The density, shear modulus and bulk modulus given here for 10 crystals that contain sulfur are calculated values, obtained with Stillinger-Weber in LAMMPS 22 Jul 2025.

| crystal | structure | density (g/cm³) | shear modulus (GPa) | bulk modulus (GPa) |
|---|---|---|---|---|
| Zn4TeSeS2 | Amm2 | 4.822 | 35 | 86 |
| Zn2CdS3 | P3m1 | 4.398 | 35 | 82 |
| Zn6TeSe4S | P3m1 | 5.127 | 33 | 80 |
| Cd3Hg5S8 | P3m1 | 6.622 | 30 | 66 |
| Cd3TeSeS | Cc | 5.571 | 29 | 51 |
| Zn3HgSeS3 | Pm | 5.425 | 28 | 75 |
| Cd4Te2SeS | Pm | 5.659 | 25 | 48 |
| Hg4Te2SeS | Aem2 | 8.108 | 17 | 50 |
| Hg4Te2SeS | Pmm2 | 8.103 | 16 | 49 |
| Zn5HgTeS5 | P3m1 | 5.141 | 13 | 86 |

A general tendency is observed for the density to fall as the bulk modulus rises. The tendency is not followed by Hg4Te2SeS (Aem2) and Cd4Te2SeS. Although the bulk modulus of Hg4Te2SeS (Aem2) is higher (50 GPa against 48 GPa), its density is higher than that of Cd4Te2SeS (8.108 g/cm³ against 5.659 g/cm³). The highest density in the table is found for Hg4Te2SeS (Aem2) (8.108 g/cm³), the lowest for Zn2CdS3 (4.398 g/cm³).